# Computed lattice parameter a and shear modulus across crystals of space group P3m1

The table below lists the lattice parameter a and shear modulus of 8 crystals of space group P3m1, all calculated with vdW-DF-C09 in SIESTA.

```
crystal      a (Å)  shear modulus (GPa)
Zn2TeSe     4.1524                22.97
BaCd2TeC    4.2951                25.31
Zn2SeS      3.8808                25.80
Ga2InSbAs2  4.2415                28.01
Ge3Te2Se    4.1472                35.07
Ge3C        3.6320                47.96
MgSnN2      3.4546                51.33
GaBP2       3.5209                77.65
```

In most cases, a crystal with a higher shear modulus has a smaller lattice parameter a. BaCd2TeC and Zn2TeSe run against this tendency: the shear modulus of BaCd2TeC is higher (25.31 GPa against 22.97 GPa), yet its lattice parameter a is larger (4.2951 Å against 4.1524 Å). Averaged over the 3 crystals that contain tellurium, the shear modulus is 27.78 GPa. For the remaining crystals the mean is 46.15 GPa.